# Mean nearest-neighbour distances across crystals that contain rhenium

For 13 crystals that contain rhenium I calculated the mean nearest-neighbour distances with rev-vdW-DF2, using VASP, and collected the results in the table below. Unlike the other columns, the mean atomic mass is simply worked out from the formula.

| crystal | mean atomic mass (u) | mean nearest-neighbour distance (Å) |
|---|---|---|
| TiReS4 (P-6m2) | 60.4 | 2.4145 |
| TaReS4 (P-6m2) | 82.6 | 2.4348 |
| Re2Se3S (Cm) | 106.9 | 2.4452 |
| TaReSe4 (P-6m2) | 113.8 | 2.5639 |
| ReTeS (P-3m1) | 115.3 | 2.5138 |
| ReSnTe3S (P3m1) | 120.0 | 2.9070 |
| TiReMo2Te8 (Pmm2) | 120.6 | 2.7263 |
| Re2W2Te5S3 (Pm) | 122.9 | 2.5821 |
| ReWTe2Se2 (P-6m2) | 130.5 | 2.6310 |
| Re2Te3S (P3m1) | 131.2 | 2.6084 |
| ReMoTe4 (C2/m) | 132.1 | 2.7028 |
| ReMoTe4 (Cm) | 132.1 | 2.7035 |
| TaReTe4 (P-6m2) | 146.3 | 2.7528 |

The largest mean nearest-neighbour distance in the table belongs to ReSnTe3S (2.9070 Å). The smallest belongs to TiReS4 (2.4145 Å). As a rough rule, crystals with a higher mean atomic mass here also tend to have a larger mean nearest-neighbour distance, though not in every case. Compare Re2Te3S with ReSnTe3S. Although Re2Te3S has the higher mean atomic mass, 131.2 u against 120.0 u, its mean nearest-neighbour distance of 2.6084 Å is smaller than that of ReSnTe3S, 2.9070 Å. In TaReS4 2.4348 Å, TaReSe4 2.5639 Å, TaReTe4 2.7528 Å, one element is replaced by heavier members of the same group, and each step gives a larger value of the mean nearest-neighbour distance.